# Shear modulus and elastic constant C13 of crystals of space group R-3m that contain chlorine

Using UPET 0.3.1 at the PET-OMAD-S level, we have calculated the shear modulus and elastic constant C13 of 10 crystals of space group R-3m that contain chlorine, and the table below sets them side by side.

```
crystal,shear modulus (GPa),C13 (GPa)
Ca2NCl,41,32.6
Sr2NCl,31,30.0
RbLaCl4,19,27.0
SrNiCl6,10,23.3
Ba2PCl,16,20.1
Ca2PCl,23,19.1
Na4TlBrCl4,13,16.9
Ca2AsCl,25,15.1
K5Br2Cl3,9,13.9
K2HCl,10,10.3
```

- We can see a general tendency here: where the elastic constant C13 is higher, the shear modulus is mostly higher as well.
- The tendency does not hold for SrNiCl6 and Ca2AsCl. With a higher elastic constant C13 (23.3 GPa against 15.1 GPa), SrNiCl6 still has a lower shear modulus (10 GPa against 25 GPa).
- Consider Ca2NCl 41 GPa, Ca2PCl 23 GPa, Ca2AsCl 25 GPa. Here one element moves down its group of the periodic table, and the shear modulus goes up at some steps and down at others.
- The shear modulus ranges from 9 GPa for K5Br2Cl3 up to 41 GPa for Ca2NCl.
- Among the crystals, 3 contain calcium. Their shear modulus averages 30 GPa, and that of the others averages 15 GPa.